# Density of states near the Fermi level, net spin moment per atom and mean nearest-neighbour distance of crystals that contain iron: calculated values

The density of states near the Fermi level, net spin moment per atom and mean nearest-neighbour distance of 9 crystals that contain iron have been calculated with PBEsol, using VASP. The results are collected in the following table. Unlike the other columns, the mean atomic mass follows directly from the formula.

```
crystal	structure	mean atomic mass (u)	DOS within 0.2 eV of the Fermi level (states/eV per atom)	net moment per atom (μB)	mean nearest-neighbour distance (Å)
FeNiPdPt	P4/mmm	104.01	0.94	1.13	2.5729
DyFeNi4	P-6m2	75.52	1.71	1.45	2.4632
Fe2NiCu2	Immm	59.50	0.74	1.09	2.4625
MnFeCoNi5	Pmm2	57.90	0.82	1.29	2.4482
FeNi2Si	Heusler	50.33	0.85	0.76	2.4145
Fe2Co3Pt	P-3m1	80.59	0.87	1.75	2.4064
FeGe	P6_3/mmc	64.24	1.10	0.90	2.3215
FeCoB2	Pmn2_1	34.10	0.64	0.26	1.9515
Fe3N2	I4/mmm	39.11	0.84	1.13	1.8945
```

The mean nearest-neighbour distance ranges from 1.8945 Å for Fe3N2 to 2.5729 Å for FeNiPdPt. Where the mean atomic mass is higher, the mean nearest-neighbour distance is mostly larger too. One exception is given by Fe2Co3Pt, whose mean atomic mass (80.59 u) is higher than that of Fe2NiCu2 (59.50 u) while its mean nearest-neighbour distance (2.4064 Å) is smaller than that of Fe2NiCu2 (2.4625 Å).